# Band gaps in a set of crystals of three elements

The 9 crystals of three elements in the table below are compared by their band gaps, which were computed with VASP at the LDA+U level. The crystal structures used here had already been relaxed with r2SCAN before these calculations were carried out. Unlike the other columns, the mean atomic mass was not calculated but taken from the formula of each crystal.

<table>
<tr><th>crystal</th><th>structure</th><th>band gap (eV)</th><th>mean atomic mass (u)</th></tr>
<tr><td>HfNbO4</td><td>P-42_1m</td><td>0.0</td><td>55.90</td></tr>
<tr><td>ZnCdO2</td><td>P4/mmm</td><td>0.0</td><td>52.45</td></tr>
<tr><td>HfVO4</td><td>R-3m</td><td>0.0</td><td>48.90</td></tr>
<tr><td>HfVO4</td><td>P-42_1m</td><td>0.6</td><td>48.90</td></tr>
<tr><td>MgZn4S5</td><td>R3m</td><td>2.4</td><td>44.61</td></tr>
<tr><td>NbCrO4</td><td>I-4m2</td><td>0.7</td><td>34.82</td></tr>
<tr><td>CuPN2</td><td>I-42d</td><td>2.3</td><td>30.63</td></tr>
<tr><td>MnNF</td><td>Pmn2_1</td><td>0.5</td><td>29.31</td></tr>
<tr><td>MgTiO3</td><td>R-3</td><td>4.0</td><td>24.03</td></tr>
</table>

The mean atomic mass and the band gap appear to be inversely linked, since a higher mean atomic mass generally comes with a smaller band gap in this set. When MgZn4S5 and MnNF are compared, the tendency is reversed: MgZn4S5 has the higher mean atomic mass, 44.61 u against 29.31 u, yet its band gap is larger, 2.4 eV against 0.5 eV. Taking only the 3 crystals that contain hafnium, the mean band gap is 0.2 eV, while for the remaining crystals it is 1.6 eV.